The values below are calculated, not measured. They give the distance to the site's neighbours and change in volume per atom of 17 point defects in crystals that contain bismuth, from PBEsol runs in the unnamed plane-wave code.

| crystal | crystal structure | defect | mean distance to neighbours (Å) | change in volume (%) |
|---|---|---|---|---|
| GaBiTeO6 | P312 | Al-doped, cell of 54 atoms | 1.92 | -0.51 |
| Ag2BiO3 | Pc | Pd-doped, cell of 24 atoms | 1.99 | -0.14 |
| Bi2TeO2 | I4/mmm | 25% Sb | 2.16 | -1.52 |
| Li3BiO4 | P2/c | 12.5% F | 2.31 | 4.65 |
| TaBiO4 | P-1 | Sb-doped, cell of 24 atoms | 2.43 | 0.12 |
| Al2In2BiP3 | Pm | Ge-doped, cell of 32 atoms | 2.50 | -1.94 |
| Zn2BiSbO6 | R-3 | Se-doped, cell of 30 atoms | 2.58 | 4.85 |
| RbFe2Bi2 | I4/mmm | 10% Sb | 2.61 | -0.51 |
| AlCdBiTe | R3m | Se-doped, cell of 28 atoms | 2.63 | -1.35 |
| AlIn3BiAs3 | Amm2 | Se-doped, cell of 32 atoms | 2.69 | -1.23 |
| Li4Ag2PbBi | R3m | Al-doped, cell of 32 atoms | 2.86 | 0.74 |
| TiNiBi2S6 | R3 | Pb-doped, cell of 40 atoms | 2.86 | -0.61 |
| La3Au3Bi4 | I-43d | Cd-doped, cell of 40 atoms | 3.08 | 0.66 |
| In2SnBi2 | C2/m | Tl-doped, cell of 30 atoms | 3.16 | 0.34 |
| Bi2Se | P-3m1 | Te-doped, cell of 36 atoms | 3.21 | 0.95 |
| Th2Sn3Bi3 | R-3m | Sb-doped, cell of 32 atoms | 3.40 | 0.06 |
| KBi2 | I4_1/amd | Sr-doped, +3.6% biaxial strain in the (001) plane, cell of 24 atoms | 3.98 | -0.96 |

The change in volume per atom does not follow the distance to the site's neighbours in any clear way here. Of all crystals here, Sr-doped KBi2 has the largest distance to the site's neighbours. Its value is 3.98 Å. The smallest distance to the site's neighbours belongs to Al-doped GaBiTeO6, with 1.92 Å. Split the table in two. The 6 crystals that contain oxygen have a mean distance to the site's neighbours of 2.23 Å. The remaining ones average 3.00 Å. Se-doped Zn2BiSbO6 and RbFe2Bi2 with 10% Sb are close in distance to the site's neighbours, with 2.58 Å and 2.61 Å. In change in volume per atom they are far apart, at 4.85 % and -0.51 %.